### The minimum direct gap, ionisation energy and electron affinity of films with (110) faces

Set out below are the minimum direct gap, ionisation energy and electron affinity of 8 films with (110) faces. Every value was calculated with VASP, using HSE03. The geometries used here are those obtained from an earlier relaxation with r2SCAN.

| crystal | crystal structure | film | minimum direct gap (eV) | ionisation energy (eV) | electron affinity (eV) |
|---|---|---|---|---|---|
| ZrSnS4(110) | Imma | 10.3 Å | 1.77 | 6.68 | 4.91 |
| TlPbI3(110) | Cmcm | 17.5 Å | 2.90 | 6.38 | 3.52 |
| AlP(110) | zinc blende | 13.5 Å | 1.96 | 6.06 | 4.45 |
| ZnO(110) | rock salt | 7.6 Å | 1.02 | 5.76 | 4.87 |
| Si2GeC(110) | I-42d | 3.5 Å | 1.50 | 5.21 | 4.10 |
| InSb(110) | zinc blende | 6.9 Å | 1.24 | 4.87 | 4.26 |
| Sn4PbSe5(110) | I4/mmm | 12.0 Å | 0.91 | 4.29 | 3.38 |
| ZrCoBi(110) | half-Heusler | 4.4 Å | 0.78 | 4.04 | 3.49 |

In most cases, the crystal with the higher ionisation energy of a given pair is also the one with the larger electron affinity. Compare TlPbI3(110) with ZnO(110): the ionisation energy is higher for TlPbI3(110) (6.38 eV, against 5.76 eV), whereas the electron affinity is smaller (3.52 eV, against 4.87 eV).